Data: volume per atom and bulk modulus of crystals of 5 elements

Calculated volume per atom and bulk modulus of 19 crystals of 5 elements are given below. Method: PET-OMat-S. Program: UPET 0.3.1.

```json
[
  {"crystal": "AlGaInSbAs2", "structure": "Pmm2", "volume per atom (Å³)": 27.724, "bulk modulus (GPa)": 52},
  {"crystal": "Nb3Ni3Si2GeSn", "structure": "Pm", "volume per atom (Å³)": 15.864, "bulk modulus (GPa)": 149},
  {"crystal": "Mn4FeCo4Ni4Cu3", "structure": "I4mm", "volume per atom (Å³)": 11.581, "bulk modulus (GPa)": 167},
  {"crystal": "Zn2Cd3Te2Se2S", "structure": "Cm", "volume per atom (Å³)": 28.678, "bulk modulus (GPa)": 45},
  {"crystal": "Ga6In6Sb2AsP9", "structure": "Pm", "volume per atom (Å³)": 25.234, "bulk modulus (GPa)": 58},
  {"crystal": "TiAlIn4As5P", "structure": "Cm", "volume per atom (Å³)": 27.241, "bulk modulus (GPa)": 54},
  {"crystal": "TiNbAl3PtRu4", "structure": "Amm2", "volume per atom (Å³)": 14.567, "bulk modulus (GPa)": 203},
  {"crystal": "NaSc3HgSbAs3", "structure": "R3m", "volume per atom (Å³)": 29.076, "bulk modulus (GPa)": 43},
  {"crystal": "YSc3AlInN6", "structure": "Cm", "volume per atom (Å³)": 11.936, "bulk modulus (GPa)": 164},
  {"crystal": "Mg3SnPb2Se3S3", "structure": "Cm", "volume per atom (Å³)": 23.631, "bulk modulus (GPa)": 51},
  {"crystal": "LiFe3Co3Si3Ge", "structure": "R3m", "volume per atom (Å³)": 11.806, "bulk modulus (GPa)": 169},
  {"crystal": "NbVGa2Pb4O12", "structure": "I4/mmm", "volume per atom (Å³)": 12.636, "bulk modulus (GPa)": 152},
  {"crystal": "Ca2Mg2As2IBr", "structure": "Pmm2", "volume per atom (Å³)": 35.416, "bulk modulus (GPa)": 23},
  {"crystal": "Cu4SeC4S3N4", "structure": "R3m", "volume per atom (Å³)": 18.142, "bulk modulus (GPa)": 47},
  {"crystal": "Li8Ga2Au4AsP", "structure": "Pm", "volume per atom (Å³)": 15.074, "bulk modulus (GPa)": 62},
  {"crystal": "La2AuPt3Si3Sn", "structure": "P1", "volume per atom (Å³)": 20.463, "bulk modulus (GPa)": 111},
  {"crystal": "Al3GaInBP6", "structure": "Cm", "volume per atom (Å³)": 19.984, "bulk modulus (GPa)": 82},
  {"crystal": "Ga3In3SbAsP4", "structure": "Pm", "volume per atom (Å³)": 25.543, "bulk modulus (GPa)": 58},
  {"crystal": "NbCr2Al2MoC2", "structure": "P3m1", "volume per atom (Å³)": 12.717, "bulk modulus (GPa)": 167}
]
```

Volume per atom and bulk modulus tend to move in opposite directions: where volume per atom is larger, bulk modulus is mostly lower. Against the tendency: volume per atom 25.543 Å³ for Ga3In3SbAsP4 and 18.142 Å³ for Cu4SeC4S3N4, bulk modulus 58 GPa and 47 GPa. The bulk modulus of Ga3In3SbAsP4 is thus higher despite its larger volume per atom.